# On the density and mean nearest-neighbour distance of crystals of space group Fmmm

For 10 crystals of space group Fmmm, the density and mean nearest-neighbour distance were calculated with PBEsol using SIESTA, and the results are given in the following table. The mean atomic mass was determined from the chemical formula and not from the calculations.

```json
[
  {"crystal": "AlW6", "mean atomic mass (u)": 161.4, "density (g/cm³)": 17.131, "mean nearest-neighbour distance (Å)": 2.712},
  {"crystal": "Cd2SnPb5Te6Se2", "mean atomic mass (u)": 143.9, "density (g/cm³)": 7.795, "mean nearest-neighbour distance (Å)": 3.068},
  {"crystal": "GeSn", "mean atomic mass (u)": 95.7, "density (g/cm³)": 6.827, "mean nearest-neighbour distance (Å)": 2.711},
  {"crystal": "ScCoSn", "mean atomic mass (u)": 74.2, "density (g/cm³)": 7.154, "mean nearest-neighbour distance (Å)": 2.653},
  {"crystal": "Fe2Co", "mean atomic mass (u)": 56.9, "density (g/cm³)": 8.539, "mean nearest-neighbour distance (Å)": 2.418},
  {"crystal": "LaMg4", "mean atomic mass (u)": 47.2, "density (g/cm³)": 2.910, "mean nearest-neighbour distance (Å)": 3.018},
  {"crystal": "CaCu2Si2", "mean atomic mass (u)": 44.7, "density (g/cm³)": 4.673, "mean nearest-neighbour distance (Å)": 2.510},
  {"crystal": "In2H2Cl3F", "mean atomic mass (u)": 44.6, "density (g/cm³)": 3.320, "mean nearest-neighbour distance (Å)": 2.163},
  {"crystal": "In2H2ClF3", "mean atomic mass (u)": 40.5, "density (g/cm³)": 3.671, "mean nearest-neighbour distance (Å)": 2.045},
  {"crystal": "Mg2SeS", "mean atomic mass (u)": 39.9, "density (g/cm³)": 3.457, "mean nearest-neighbour distance (Å)": 2.637}
]
```

A larger mean nearest-neighbour distance was usually found in the crystals whose mean atomic mass was higher. One exception was GeSn, whose mean atomic mass of 95.7 u was higher than the 47.2 u of LaMg4, while its mean nearest-neighbour distance, 2.711 Å, was smaller than that of LaMg4, 3.018 Å.